# Density and volume per atom of crystals of three elements

Below, the table shows the density and volume per atom of 9 crystals of three elements, as we calculate them with PET-MAD-S 1.6 in UPET 0.3.1. The mean atomic mass does not come from the calculations. It follows directly from the chemical formula.

```
crystal	structure	density (g/cm³)	volume per atom (Å³)	mean atomic mass (u)
Ru4SiPb3	R3	12.3	17.8	132
AlCuAg2	P2/m	8.4	15.2	77
LaZnHg2	Heusler	10.7	23.5	151
LaAlO3	R-3c	6.6	10.8	43
AgSnSe2	R-3m	6.9	23.2	96
Hf3SnSe8	C2/m	7.0	25.4	107
Cd3Br4F2	I4/mmm	4.3	30.1	77
AlGaO3	R-3	5.3	9.1	29
TiTa2C3	I4/mmm	11.4	10.8	74
```

- The largest volume per atom we find is that of Cd3Br4F2, 30.1 Å³, and the smallest volume per atom is that of AlGaO3, 9.1 Å³.
- Most crystals follow one pattern here: the larger the volume per atom, the higher the mean atomic mass.
- The trend breaks for Cd3Br4F2 and Ru4SiPb3. Although the volume per atom of Cd3Br4F2 is larger (30.1 Å³, compared with 17.8 Å³ for Ru4SiPb3), the mean atomic mass of Cd3Br4F2 is lower (77 u, compared with 132 u).
- With a volume per atom of 23.5 Å³ for LaZnHg2 and 23.2 Å³ for AgSnSe2, the two crystals are almost equal in this respect, yet the mean atomic mass is 151 u for LaZnHg2 and 96 u for AgSnSe2.